**Calculated volume per atom and density of crystals that contain gallium**

Listed here are 15 crystals that contain gallium with their volume per atom and density. The values were calculated with PBEsol, using VASP. The mean atomic mass requires no calculation beyond the formula itself.

```
crystal,structure,volume per atom (Å³),density (g/cm³),mean atomic mass (u)
AlGa4Bi5,I-4,31.8,7.1,135.08
Ga2Se3,I4_1md,27.5,4.5,75.27
Cs2LiGaCl6,P4/mmm,26.0,3.5,55.52
Ga3In3As5P,Cm,25.0,5.3,79.93
Al2Ga2SbAs2P,Fmm2,23.5,4.4,62.00
AlGa7Sb2As6,R3,22.1,5.7,75.51
CaTi2Ga2,P4/nmm,20.3,4.5,55.05
TiGaAgPd,F-43m,15.2,9.1,82.97
Sr2GaBiO6,Fm-3m,13.1,7.0,54.99
Ga2CoIr,P4/mmm,12.8,12.7,97.65
NaGaO2,P6_3/mmc,12.4,4.2,31.18
VGaCo2,P4/mmm,11.5,8.6,59.63
LuAlGa2O6,R3,10.3,7.1,43.74
AlGa2BN4,Pm,9.7,5.0,29.16
Ga2BN3,R3,9.3,5.7,32.05
```

At one end of the range stands AlGa4Bi5, with a volume per atom of 31.8 Å³. At the other stands Ga2BN3, with 9.3 Å³. As a rule, though not without exceptions, the crystals whose volume per atom is larger also have the higher mean atomic mass.

Compared with Ga2CoIr, Cs2LiGaCl6 has the larger volume per atom (26.0 Å³ against 12.8 Å³) and yet the lower mean atomic mass (55.52 u against 97.65 u). The 3 crystals that contain oxygen have a mean volume per atom of 11.9 Å³, against 19.6 Å³ for the others.